### Reading a table of point defects in crystals that contain vanadium: distance to the site's neighbours and change in volume per atom

For this exercise we take 16 point defects in crystals that contain vanadium and tabulate their distance to the site's neighbours and change in volume per atom. Every value was calculated with MACE-MPA-0, using MACE 0.3.16.

| crystal | crystal structure | defect | mean distance to neighbours (Å) | change in volume (%) |
|---|---|---|---|---|
| Sr2VGaO6 | Fm-3m | F-doped, cell of 40 atoms | 2.0943 | 0.75 |
| Ta3VO10 | Pm | 2.5% F | 2.1400 | 0.45 |
| VCrSiC | R3m | 25% Ta | 2.1348 | 2.53 |
| VFe2N3 | P3m1 | Mn-doped, cell of 24 atoms | 1.8468 | -1.45 |
| V3Ge | Pm-3n | As-doped, cell of 32 atoms | 2.6271 | -0.05 |
| V3Si | Pm-3n | 25% Zn | 2.6138 | 1.69 |
| HfVSi | P4/nmm | 12.5% Zr | 2.7344 | 0.44 |
| VMoN2 | P6_3/mmc | W-doped, cell of 32 atoms | 2.1083 | 0.65 |
| V3Pt | Pm-3n | Mo-doped, cell of 32 atoms | 2.8201 | 0.72 |
| V3B2 | P4/mbm | Ti-doped, cell of 30 atoms | 2.3190 | 0.74 |
| Hf2Ta2VC5 | R3m | 6.67% N | 2.2859 | -0.38 |
| V5Mo | P-3m1 | Nb-doped, cell of 36 atoms | 2.6609 | 1.26 |
| Ta2VC3 | Immm | Ti-doped, cell of 30 atoms | 2.1829 | -0.80 |
| V | bcc | 6.25% Ti | 2.6343 | 1.59 |
| VZn3 | Cu3Au type | Cr-doped, cell of 32 atoms | 2.7152 | 0.18 |
| VMn | CsCl type | 25% Mo | 2.5485 | 7.21 |

The distance to the site's neighbours does not follow the change in volume per atom in any obvious way here. Of all the crystals listed, VMn with 25% Mo has the largest change in volume per atom (7.21 %) and Mn-doped VFe2N3 the smallest (-1.45 %).